Calculations with PBEsol in GPAW gave the electron affinity, band gap, ionisation energy and surface energy of 8 films that contain phosphorus. The table shows the results.

| crystal | crystal structure | film | electron affinity (eV) | band gap (eV) | ionisation energy (eV) | surface energy (J/m²) |
|---|---|---|---|---|---|---|
| LuPO4(110) | I4_1/amd | 7.2 Å | 2.9 | 4.574 | 7.498 | 0.99 |
| Al2PN(11-20) | P3m1 | 3.5 Å | 3.2 | 2.584 | 5.761 | 0.51 |
| Al3AsP2(11-20) | P3m1 | 7.8 Å | 4.4 | 1.181 | 5.624 | 0.90 |
| MgGeAsP(11-20) | R3m | 4.0 Å | 4.3 | 1.260 | 5.542 | 0.34 |
| AlBP2(11-20) | R3m | 7.0 Å | 4.7 | 0.741 | 5.392 | 0.81 |
| GaInP2(100) | Pmn2_1 | 10.0 Å | 4.2 | 1.051 | 5.236 | 0.79 |
| Ga3Sb2P(11-20) | P3m1 | 4.2 Å | 3.6 | 1.320 | 4.963 | 0.49 |
| SrCaPBr(110) | P4/mmm | 6.1 Å | 2.7 | 0.913 | 3.571 | 0.33 |

LuPO4(110) has the highest surface energy in the table, 0.99 J/m². SrCaPBr(110) has the lowest, 0.33 J/m². Crystals with a higher ionisation energy mostly have a higher surface energy as well. Al2PN(11-20) and AlBP2(11-20) break the pattern. The ionisation energy is 5.761 eV for Al2PN(11-20) and 5.392 eV for AlBP2(11-20). The surface energy is 0.51 J/m² for Al2PN(11-20) and 0.81 J/m² for AlBP2(11-20), so that of Al2PN(11-20) is lower.